Tabulated formation energy and maximum zone-centre phonon frequency without LO shift for crystals that contain aluminium

Here we turn to 10 crystals that contain aluminium. Their formation energy and maximum zone-centre phonon frequency without LO shift, as listed in the table, come from calculations with SevenNet-0 performed in SevenNet.

| crystal | structure | formation energy (eV/atom) | max. phonon at Γ, no LO shift (cm⁻¹) |
|---|---|---|---|
| BaAl2SnO6 | Imm2 | -2.398 | 749.04 |
| BaTiAl2O6 | Imm2 | -2.802 | 826.18 |
| ZnAlInO4 | R3m | -2.068 | 642.44 |
| Al2CdTe2Se2 | C2 | -0.672 | 340.77 |
| Al5Ni4Cu | P4/m | -0.587 | 314.46 |
| Al2CoCu | P4/mmm | -0.439 | 311.01 |
| AlGa2As2P | Pm | -0.434 | 355.11 |
| AlB4N5 | R3m | -1.042 | 1252.04 |
| TiAlBi2O6 | Fm-3m | -2.012 | 703.41 |
| Sc2Al2GaAs5 | Imm2 | -0.634 | 298.86 |

Broadly speaking, maximum zone-centre phonon frequency without LO shift and formation energy move in opposite directions: the crystals whose maximum zone-centre phonon frequency without LO shift is higher mostly show a lower formation energy. A comparison of AlGa2As2P with Sc2Al2GaAs5 runs the other way. With 355.11 cm⁻¹ against 298.86 cm⁻¹, the maximum zone-centre phonon frequency without LO shift of AlGa2As2P is higher, while its formation energy, -0.434 eV/atom against -0.634 eV/atom, is higher. Of the crystals listed, AlGa2As2P has the highest formation energy, at -0.434 eV/atom, and BaTiAl2O6 the lowest, at -2.802 eV/atom.

These results do not settle whether every crystal in the list can be made, and some of them have been described only on paper.